## Crystals that contain tellurium: density and volume per atom

For 9 crystals that contain tellurium, the table gives the density and volume per atom that VASP yields at the PBE level. We derive the mean atomic mass from the formula, not from the calculations.

```
crystal   structure  density (g/cm³)  mean atomic mass (u)  volume per atom (Å³)
HgTe2        P4/nmm            6.428                 151.9                  39.2
SnTe3         Fd-3m            3.091                 125.4                  67.3
In4TeS         Cmmm            4.234                 103.2                  40.5
TiTe2        P6/mmm            6.641                 101.0                  25.3
SbTeS        P4/mmm            5.232                  93.8                  29.8
MgNi5Te6      P-3m1            7.556                  90.3                  19.8
Zn3BeTe4         Cm            5.370                  89.4                  27.7
TiTe      NiAs type            6.811                  87.7                  21.4
BeTe       wurtzite            4.995                  68.3                  22.7
```

Crystals with a higher density mostly have a smaller volume per atom. HgTe2 and BeTe run against this tendency: HgTe2 has the higher density of the two (6.428 g/cm³ against 4.995 g/cm³), yet its volume per atom, 39.2 Å³, is larger than that of BeTe, 22.7 Å³. HgTe2 is the denser of the two although it has the larger volume per atom. The reason is that its atoms are heavier on average, with a mean atomic mass of 151.9 u against 68.3 u for BeTe. The volume per atom ranges from 19.8 Å³ for MgNi5Te6 to 67.3 Å³ for SnTe3.

Volumes from PBE tend to come out slightly larger than measured ones, which makes the densities slightly too low.